**Calculated volume per atom and maximum zone-centre phonon frequency without LO shift for crystals that contain tin**

We now look at 8 crystals that contain tin. Their volume per atom and maximum zone-centre phonon frequency without LO shift, as given below, come from PET-OMat-S calculations carried out in UPET. We should keep in mind that the mean atomic mass comes from the formula alone, not from the calculations.

<table>
<tr><th>crystal</th><th>structure</th><th>volume per atom (Å³)</th><th>mean atomic mass (u)</th><th>max. phonon at Γ, no LO shift (cm⁻¹)</th></tr>
<tr><td>ZnSnTeSe</td><td>R3m</td><td>31.85</td><td>98</td><td>219</td></tr>
<tr><td>Ge5SnN8</td><td>R-3m</td><td>10.81</td><td>42</td><td>763</td></tr>
<tr><td>KNaSn7</td><td>P3m1</td><td>31.17</td><td>99</td><td>127</td></tr>
<tr><td>CdSnSeS</td><td>Pmm2</td><td>32.15</td><td>86</td><td>208</td></tr>
<tr><td>VSnBC</td><td>P3m1</td><td>13.22</td><td>48</td><td>800</td></tr>
<tr><td>MgSnN2</td><td>R-3m</td><td>11.55</td><td>43</td><td>566</td></tr>
<tr><td>BaAg2SnS4</td><td>C2/m</td><td>24.34</td><td>75</td><td>248</td></tr>
<tr><td>MgSnSe3</td><td>R-3</td><td>25.36</td><td>76</td><td>233</td></tr>
</table>

VSnBC has the highest maximum zone-centre phonon frequency without LO shift of the table, 800 cm⁻¹. At the other end is KNaSn7, with 127 cm⁻¹. Crystals with a higher maximum zone-centre phonon frequency without LO shift mostly have a lower mean atomic mass, although this is a tendency rather than a strict rule. Compare ZnSnTeSe with CdSnSeS. Although the maximum zone-centre phonon frequency without LO shift of ZnSnTeSe (219 cm⁻¹) is higher than that of CdSnSeS (208 cm⁻¹), the mean atomic mass of ZnSnTeSe (98 u) is higher than that of CdSnSeS (86 u). The mean maximum zone-centre phonon frequency without LO shift is 220 cm⁻¹ among the 3 crystals that contain selenium and 501 cm⁻¹ among the rest.